This table holds calculated work function, surface energy and density of states near the Fermi level for 11 films with (100) faces that contain tungsten. The method is PBEsol, and the program is Quantum ESPRESSO 7.5.

```
crystal       crystal structure   film  work function (eV)  surface energy (J/m²)  DOS within 0.2 eV of the Fermi level (states/eV per atom)
TiW(100)                   Cmmm  6.3 Å                 3.9                  2.996                                                       1.70
Ta2W(100)                  Fmmm  8.1 Å                 4.0                  3.349                                                       0.93
TaWN2(100)               Pmn2_1  6.1 Å                 4.1                  1.181                                                       0.34
NbWSi4(100)                Cmmm  9.1 Å                 4.2                  2.409                                                       0.56
TiWSi2(100)              Pmn2_1  7.9 Å                 4.4                  2.163                                                       0.76
Ga5W2(100)               P4/mbm  4.5 Å                 4.4                  1.545                                                       0.42
Ti2W3(100)                 C2/m  6.4 Å                 4.5                  3.587                                                       1.24
WP(100)                  I4_1md  8.0 Å                 4.9                  2.591                                                       0.51
W2MoSi6(100)               C2/m  5.9 Å                 5.0                  2.754                                                       0.47
PdPtW(100)                 Imm2  4.1 Å                 5.0                  2.774                                                       1.02
WO2(100)                 rutile  5.0 Å                 6.2                  1.989                                                       0.52
```

Crystals with a higher surface energy mostly have a higher density of states near the Fermi level as well. Compare W2MoSi6(100) with TiWSi2(100). With 2.754 J/m², W2MoSi6(100) has the higher surface energy (against 2.163 J/m²), yet its density of states near the Fermi level of 0.47 states/eV per atom is lower than the 0.76 states/eV per atom of TiWSi2(100). Density of states near the Fermi level ranges from 0.34 states/eV per atom for TaWN2(100) to 1.70 states/eV per atom for TiW(100).